Calculated lattice parameter c and effective electron mass of crystals of space group C222

This table collects lattice parameter c and effective electron mass for 6 crystals of space group C222, each calculated with vdW-DF-C09 in SIESTA.

```
crystal       c (Å)  electron mass (mₑ)
Hf2GeO6        6.52               0.621
Ga6SbAsP4      5.64               0.069
Zn3Te2Se       5.92               0.089
Ti2GeO6        6.19               2.977
Al4Cu2AsPSe4   5.59               0.189
Zr2GeO6        6.56               0.666
```

As a rule, the entries with a larger lattice parameter c are also those with a larger effective electron mass. The trend does not hold for Hf2GeO6 and Ti2GeO6. Although the lattice parameter c of Hf2GeO6 is larger (6.52 Å versus 6.19 Å), its effective electron mass is smaller (0.621 mₑ versus 2.977 mₑ). Averaged over the 3 crystals that contain germanium, the lattice parameter c is 6.42 Å. The remaining crystals average 5.72 Å.